Listed below are the formation energy and minimum direct gap of 10 crystals that contain tin. None of the values is taken from experiment: each was calculated with PBEsol, with VASP used for the runs.

```
crystal              formation energy (eV/atom)  minimum direct gap (eV)
SnO2 (fluorite)                          −1.556                     1.57
HfSnO4 (P2_1/c)                          −2.675                     2.55
Cs2Sn2I3Cl3 (P-4m2)                      −1.260                     0.23
Ca2SnO4 (Pbam)                           −2.610                     2.85
ZrTiSnPbO6 (Imm2)                        −2.467                     2.13
GeSn4Te4Se (R3m)                         −0.272                     0.19
ZrSn2Pb3O9 (P4mm)                        −1.845                     2.55
Ba6SiSnO10 (I-42m)                       −2.640                     1.76
Mg4TiSnO8 (P2/m)                         −2.640                     2.82
Na4SnO3 (Cc)                             −1.437                     1.99
```

- The largest minimum direct gap in the table is found for Ca2SnO4, at 2.85 eV, and the smallest minimum direct gap for GeSn4Te4Se, at 0.19 eV.
- On the whole, a larger minimum direct gap is accompanied by a lower formation energy, though some exceptions occur.
- An exception to this is found in ZrSn2Pb3O9 and Ba6SiSnO10. The minimum direct gap of ZrSn2Pb3O9 is larger (2.55 eV against 1.76 eV), yet its formation energy is higher, at −1.845 eV/atom compared with −2.640 eV/atom.